### Computed lattice parameter a, band gap on the k-point mesh and maximum atomic spin moment for crystals with the spinel structure

Listed here are 11 crystals with the spinel structure together with their lattice parameter a, band gap on the k-point mesh and maximum atomic spin moment, which were computed with PBE+U using VASP. Gaps under 0.1 eV are given as zero. The mean atomic mass needs no calculation of the crystal and is obtained from the formula alone.

| crystal | a (Å) | gap on the k-point mesh (eV) | mean atomic mass (u) | max. spin moment of an atom (μB) |
|---|---|---|---|---|
| Mn2InO4 | 8.92 | 0.00 | 41 | 4.37 |
| Mn2AgO4 | 8.80 | 0.00 | 40 | 3.91 |
| Cr2CdO4 | 8.77 | 2.56 | 40 | 2.99 |
| MnRh2O4 | 8.72 | 1.05 | 46 | 4.56 |
| Fe2RhO4 | 8.69 | 0.31 | 40 | 4.21 |
| Cr2CoO4 | 8.47 | 2.60 | 32 | 2.94 |
| CdCo2O4 | 8.44 | 1.96 | 42 | 0.00 |
| GaNi2O4 | 8.33 | 0.00 | 36 | 1.64 |
| GeNi2O4 | 8.31 | 2.33 | 36 | 1.78 |
| Ni2CuO4 | 8.28 | 0.00 | 35 | 1.47 |
| AlNi2O4 | 8.21 | 0.00 | 30 | 1.64 |

At one end of the range stands Mn2InO4, whose lattice parameter a of 8.92 Å is the largest in the table, and at the other end AlNi2O4, with 8.21 Å. In general, a larger lattice parameter a goes along with a larger maximum atomic spin moment in this set. The tendency does not hold for every pair. CdCo2O4 has the larger lattice parameter a (8.44 Å against 8.21 Å for AlNi2O4), yet its maximum atomic spin moment of 0.00 μB is smaller than that of AlNi2O4, at 1.64 μB. The comparison of Mn2AgO4 with MnRh2O4 yields an exception too, because the lattice parameter a of Mn2AgO4 is larger (8.80 Å against 8.72 Å) and yet its maximum atomic spin moment is smaller, 3.91 μB as opposed to 4.56 μB for MnRh2O4. Among the 4 crystals that contain nickel, the lattice parameter a averages 8.28 Å, whereas the others give a mean of 8.69 Å.